This memo covers 15 point defects in crystals that contain yttrium. Their distance to the site's neighbours and change in volume per atom were calculated with UPET using PET-OMat-S, and the results are tabulated below.

```
crystal,crystal structure,defect,mean distance to neighbours (Å),change in volume (%)
YCuAsP,P4/nmm,"Hf-doped, cell of 32 atoms",2.956,-1.6
YScInN3,P3m1,"Ti-doped, cell of 24 atoms",2.220,-1.4
YAuGe,P6_3mc,"Zr-doped, cell of 24 atoms",3.204,-1.3
YBi2ClO4,P4/mmm,"S-doped, cell of 32 atoms",3.597,-1.2
YFe2,cubic Laves,"Lu-doped, cell of 24 atoms",3.011,-0.7
LaYO3,P3m1,"16.7% Ti, −1.2% biaxial strain in the (0001) plane",1.909,0.0
YCo2Ge2,I4/mmm,"Ni-doped, cell of 25 atoms",2.362,0.2
YC2,Immm,"Ca-doped, +1% biaxial strain in the (100) plane, cell of 24 atoms",2.684,0.7
Y3ScO6,P3m1,"N-doped, cell of 30 atoms",2.250,0.7
YSc4N5,R-3m,"C-doped, cell of 30 atoms",2.301,0.8
Y2Sc2InN5,C2/m,"C-doped, cell of 30 atoms",2.383,0.8
Y2ZnPt,P4/mmm,"In-doped, cell of 32 atoms",3.334,1.1
YSi2,P6/mmm,12.5% Ge,2.480,2.8
YGa2,P6/mmm,25% Sn,2.674,8.4
YScGaN3,P3m1,"Ge-doped, cell of 24 atoms",2.566,9.7
```

Comparing change in volume per atom with distance to the site's neighbours across the table shows no obvious pattern. The change in volume per atom ranges from -1.6 % for Hf-doped YCuAsP to 9.7 % for Ge-doped YScGaN3.